Crystals that contain boron: formation energy and maximum atomic spin moment

Using VASP 6.6.1 with PBE, we calculated the formation energy and maximum atomic spin moment for 9 crystals that contain boron. The table shows what came out.

| crystal | structure | formation energy (eV/atom) | max. spin moment of an atom (μB) |
|---|---|---|---|
| La3Co13B2 | P6/mmm | -0.140 | 1.5 |
| V2CrB | Pnma | -0.274 | 0.0 |
| Cr2FeCoMo2B4 | P2/m | -0.397 | 1.7 |
| TiFeIr2B2 | Amm2 | -0.558 | 1.1 |
| NiPt6B3 | Cm | -0.186 | 0.0 |
| FePdB2 | Amm2 | -0.111 | 1.5 |
| Fe3Ni5B4 | Pm | -0.247 | 2.1 |
| Cr2Mo4B | Fd-3m | 0.048 | 0.0 |
| CrB2C2 | Pnnm | -0.029 | 1.2 |

Cr2Mo4B has the highest formation energy here, 0.048 eV/atom, while TiFeIr2B2 has the lowest formation energy, -0.558 eV/atom. In this table the formation energy and the maximum atomic spin moment are not related in any clear way. Taking only the 4 crystals that contain iron, we get a mean formation energy of -0.328 eV/atom. The other crystals give -0.116 eV/atom.